Calculations with PBEsol in Quantum ESPRESSO provide the mean nearest-neighbour distance and density of the 8 crystals of space group R-3m that contain mercury shown in the table below. Unlike the other quantities, the mean atomic mass is not calculated but derived from the chemical formula.

| crystal | mean atomic mass (u) | mean nearest-neighbour distance (Å) | density (g/cm³) |
|---|---|---|---|
| Hg | 200.59 | 3.19 | 14.2 |
| SrHgTe2 | 135.85 | 3.12 | 7.0 |
| Hg2SeS | 128.05 | 2.77 | 9.9 |
| Ba2In2HgO6 | 72.81 | 2.12 | 6.4 |
| MgHgS2 | 72.25 | 2.38 | 5.0 |
| Ba2Ga2HgO6 | 64.61 | 2.00 | 6.3 |
| Ba2Al2HgO6 | 56.84 | 1.94 | 5.7 |
| Ba2HgB2O6 | 53.90 | 1.73 | 6.4 |

Of the crystals listed, Hg has the largest mean nearest-neighbour distance, at 3.19 Å, and Ba2HgB2O6 the smallest mean nearest-neighbour distance, at 1.73 Å. In general, the mean atomic mass increases with the mean nearest-neighbour distance, although the correspondence is not strict.

One departure concerns MgHgS2 and Ba2In2HgO6. With a mean nearest-neighbour distance of 2.38 Å, MgHgS2 exceeds Ba2In2HgO6 (2.12 Å), while its mean atomic mass, at 72.25 u, is lower than that of Ba2In2HgO6, at 72.81 u. In the series Ba2Al2HgO6 1.94 Å, Ba2Ga2HgO6 2.00 Å, Ba2In2HgO6 2.12 Å, a single element is replaced by the next one down its group, and the mean nearest-neighbour distance rises at each step.